### Calculated volume per atom and density of crystals that contain boron

Calculated values of the volume per atom and density are presented for 19 crystals that contain boron. The calculations were carried out with VASP at the PBE level. Values of the mean atomic mass are derived from the formula rather than from the calculations.

```
crystal          mean atomic mass (u)  volume per atom (Å³)  density (g/cm³)
W3B (ReO3 type)                140.58                  18.0             13.0
Pb2B (Pnnm)                    141.74                  23.7              9.9
BBi (rock salt)                109.89                  18.4              9.9
WSi2B2 (P4mm)                   52.33                  11.5              7.6
B2BiSb (P-4m2)                  88.09                  19.6              7.5
Zr7B (P-3m1)                    81.17                  21.8              6.2
Ga3BO3 (Pm-3m)                  38.28                  11.0              5.8
NbB2P3 (P6/mmm)                 34.57                  11.7              4.9
ZrB2 (Cmmm)                     37.61                  14.6              4.3
TiBH (P6/mmm)                   19.89                   7.8              4.2
BI (P4/nmm)                     68.86                  29.2              3.9
Al3BAs4 (C2)                    48.93                  21.1              3.9
Al3B2As (P4mm)                  29.58                  13.2              3.7
BaAl2B4 (Cmmm)                  33.50                  15.1              3.7
BN2 (Pnnm)                      12.94                   5.9              3.6
Si7B (P-6m2)                    25.93                  13.3              3.2
BN (P4_322)                     12.41                   6.5              3.2
SiB2 (P-6m2)                    16.57                  10.2              2.7
Li3B (P6_3/m)                    7.91                  13.9              0.9
```

On the whole, the data show a positive tendency, with a higher density mostly found alongside a higher mean atomic mass. BI and NbB2P3 run counter to this tendency. The mean atomic mass of BI (68.86 u) exceeds that of NbB2P3 (34.57 u), whereas the density of BI (3.9 g/cm³) is lower than that of NbB2P3 (4.9 g/cm³). BI has the heavier atoms yet the lower density, a result attributable to its volume per atom of 29.2 Å³, compared with 11.7 Å³ for NbB2P3. Across the table, the density spans from 0.9 g/cm³ in Li3B up to 13.0 g/cm³ in W3B.